The table below lists the band gap and heat capacity at 300 K of 16 crystals that contain arsenic, all of which were calculated with PBEsol in Quantum ESPRESSO.

```
crystal         structure  band gap (eV)  isobaric heat capacity at 300 K (J/(K·mol of atoms))
KHgAs            P6_3/mmc          0.000                                                 25.04
NbAs               I4_1md          0.000                                                 22.97
Sc2AsP             P4/mmm          0.000                                                 22.89
Mg4Ag4Sb3As         P-43m          0.000                                                 24.75
Y2AsP              P4/mmm          0.000                                                 23.54
Ga2AsN              P-4m2          0.000                                                 21.65
GaInAs2             P-4m2          0.000                                                 23.64
La2SbAs            P4/mmm          0.000                                                 24.64
NbAs              WC type          0.000                                                 23.18
AlIn2As3            I-4m2          0.245                                                 23.32
LiBeAs             P4/nmm          0.925                                                 21.51
Si2As2O            Cmc2_1          0.992                                                 20.36
Li2MgZnAs2          P-4m2          1.008                                                 22.90
LiMgAs       half-Heusler          1.252                                                 22.70
Al3As2N            Cmc2_1          1.458                                                 20.34
BAsO4                 I-4          4.393                                                 14.97
```

Of all the entries, KHgAs shows the highest heat capacity at 300 K, namely 25.04 J/(K·mol of atoms), and BAsO4 the lowest, namely 14.97 J/(K·mol of atoms). On the whole, crystals with a higher heat capacity at 300 K tend to have a smaller band gap, although the trend is not without exceptions. Against this trend, AlIn2As3 combines a higher heat capacity at 300 K than Ga2AsN (23.32 J/(K·mol of atoms) versus 21.65 J/(K·mol of atoms)) with a band gap that is larger (0.245 eV versus 0.000 eV).